### Band gaps across crystals with the rock-salt structure that contain chlorine

For 6 crystals with the rock-salt structure that contain chlorine we have calculated the band gaps with PBE0, and the runs were done in PySCF. The results are tabulated below. These runs used structures relaxed previously with PBEsol. Unlike the other columns, the mean atomic mass is not a computed quantity but follows from the formula.

```
crystal	band gap (eV)	mean atomic mass (u)
TlCl	3.57	119.9
LiCl	8.72	21.2
KCl	7.37	37.3
CsCl	7.04	84.2
CuCl	2.21	49.5
NaCl	7.27	29.2
```

Band gap runs from 2.21 eV for CuCl up to 8.72 eV for LiCl. Taken across the table, the crystals with the higher mean atomic mass mostly show the smaller band gap. TlCl goes against this: its mean atomic mass is higher than that of CuCl (119.9 u against 49.5 u), yet its band gap is larger (3.57 eV against 2.21 eV). In the series LiCl 8.72 eV, NaCl 7.27 eV, KCl 7.37 eV, only one element is swapped for the next one down its group, and the band gap does not move in one direction all the way.